Summary of electron affinity and minimum direct gap for films that contain barium

The following table summarises electron affinity and minimum direct gap for 10 films that contain barium. The values were computed in GPAW 26.7.0 at the r2SCAN level.

| crystal | crystal structure | film | electron affinity (eV) | minimum direct gap (eV) |
|---|---|---|---|---|
| Ba2Li2CS(11-20) | P-6m2 | 8.3 Å | 1.98 | 0.3 |
| BaCd2P2(11-20) | P-3m1 | 6.7 Å | 3.12 | 0.8 |
| BaCdSbF(100) | P4/nmm | 4.6 Å | 2.69 | 1.0 |
| Ba2TaBiO6(010) | C2/m | 9.1 Å | 3.37 | 1.1 |
| Ba2S3(110) | I4_1md | 8.3 Å | 2.14 | 2.4 |
| BaSe(001) | rock salt | 6.7 Å | 1.84 | 2.5 |
| BaO(001) | rock salt | 8.4 Å | 0.80 | 2.5 |
| BaNa2S2(11-20) | P-3m1 | 9.1 Å | 1.54 | 3.0 |
| BaMgC2O6(11-20) | R-3m | 5.0 Å | 2.08 | 4.7 |
| BaSrF4(100) | P4/nmm | 6.3 Å | 0.49 | 6.0 |

At the ends of the range of the electron affinity stand Ba2TaBiO6(010) (3.37 eV) and BaSrF4(100) (0.49 eV). Crystals with a larger electron affinity tend to have a smaller minimum direct gap, though not without exceptions. An exception is seen for Ba2TaBiO6(010) and Ba2Li2CS(11-20): Ba2TaBiO6(010) has the larger electron affinity of the two (3.37 eV against 1.98 eV), yet its minimum direct gap is larger (1.1 eV against 0.3 eV).